For 14 crystals of space group Cc, the band gaps were calculated with HSE06@PBE using GPAW 26.7.0, and the results are given below. Before these calculations, the structures had been relaxed with PBE. The mean atomic mass was not a result of the calculations. It followed directly from the formula. Calculations of this kind did not show whether all of these crystals can be made, and some exist only on paper.

| crystal | band gap (eV) | mean atomic mass (u) |
|---|---|---|
| Cs3La3Si2I4 | 1.064 | 115 |
| LiAsSe2 | 1.111 | 60 |
| Au2SiS3 | 2.214 | 86 |
| Al3AsP2 | 2.244 | 36 |
| AlGaInP3 | 2.338 | 51 |
| Zn3BeTe4 | 2.439 | 89 |
| AlAgSeS | 2.521 | 61 |
| GeSeS | 2.797 | 61 |
| ZrSi2N4 | 3.075 | 29 |
| MgZn2O3 | 3.179 | 34 |
| SnO2 | 3.693 | 50 |
| GeO2 | 5.169 | 35 |
| YAlO3 | 5.343 | 33 |
| InP3O9 | 6.271 | 27 |

A higher mean atomic mass generally went together with a smaller band gap. One exception was Zn3BeTe4: its mean atomic mass was higher than that of LiAsSe2 (89 u against 60 u), yet its band gap was larger (2.439 eV against 1.111 eV).

InP3O9 had the largest band gap in the table (6.271 eV), and Cs3La3Si2I4 had the smallest band gap (1.064 eV). The mean band gap was 4.731 eV for the 5 crystals that contain oxygen, and 2.200 eV for the rest.